# Elastic constant C33 and Debye temperature of crystals of space group R3m that contain selenium

Below are the elastic constant C33 and Debye temperature of 16 crystals of space group R3m that contain selenium. They were calculated with Stillinger-Weber. The program was LAMMPS 22 Jul 2025.

```
crystal,C33 (GPa),elastic Debye temperature (K)
Hg5Te4Se,68,143
Hg5TeSeS3,91,172
Zn2Cd3SeS4,129,324
Cd5TeSeS3,106,272
Zn3Hg2Se4S,99,230
Zn2Hg6Te6SeS,76,159
Cd5Te4Se,78,199
Zn4CdTeSe4,95,263
ZnCd3Se3S,114,278
ZnHg4Se5,82,178
Zn2Cd2TeSe3,97,247
CdHg6Te4Se3,72,155
ZnCd4Te3Se2,89,218
Cd2Hg3Te2Se3,79,175
Zn5TeSeS3,134,330
Hg5Te2Se3,74,151
```

The Debye temperature ranges from 143 K for Hg5Te4Se to 330 K for Zn5TeSeS3. Where the elastic constant C33 is higher, the Debye temperature is usually higher too.

Hg5TeSeS3 and Cd5Te4Se form an exception. Hg5TeSeS3 has the higher elastic constant C33 of the two, with 91 GPa against 78 GPa. Its Debye temperature, however, is lower, with 172 K against 199 K. Of the crystals in the table, 8 contain mercury. For these, the Debye temperature averages 170 K. For the rest, it averages 266 K. Take Zn5TeSeS3 330 K, Cd5TeSeS3 272 K, Hg5TeSeS3 172 K. These crystals differ in one element only, which moves down its group. The Debye temperature falls every time.